**Crystals of space group P1: density, volume per atom and effective electron mass**

For 15 crystals of space group P1, the density, volume per atom and effective electron mass were calculated with r2SCAN in VASP, and the results are collected in the table.

\begin{tabular}{lrrr}
\hline
crystal & density (g/cm³) & volume per atom (Å³) & electron mass (mₑ) \\
\hline
Cs4Te3Se3 & 4.53 & 42.2 & 0.48 \\
GeSnSeS3 & 3.70 & 27.4 & 0.38 \\
Na3AgGe2S6 & 2.94 & 24.2 & 0.38 \\
Zr3HfSe8 & 6.34 & 23.7 & 0.69 \\
Zn2CdSe2S & 5.10 & 23.5 & 0.14 \\
Zn4TeSe2S & 5.16 & 23.3 & 0.15 \\
Al3InAs2P2 & 3.70 & 22.8 & 0.35 \\
ZnAg2HgAs2S6 & 5.21 & 21.9 & 0.57 \\
Zr3HfS8 & 4.78 & 20.5 & 0.68 \\
MgZnCd2O4 & 5.64 & 13.9 & 0.19 \\
ZrZn4SiGeSnN8 & 5.84 & 12.2 & 0.27 \\
Sc2TaNbO8 & 5.77 & 11.8 & 3.45 \\
HfTi7O16 & 4.83 & 11.0 & 1.55 \\
Mg3ZnSi2Ge2O12 & 4.18 & 10.6 & 0.42 \\
Zn4Si3GeN8 & 5.22 & 10.6 & 0.30 \\
\hline
\end{tabular}

The effective electron mass ranges from 0.14 mₑ for Zn2CdSe2S to 3.45 mₑ for Sc2TaNbO8. The volume per atom does not follow the effective electron mass in any clear way for these crystals. A mean effective electron mass of 1.40 mₑ is found for the 4 crystals that contain oxygen, against 0.40 mₑ for all other entries.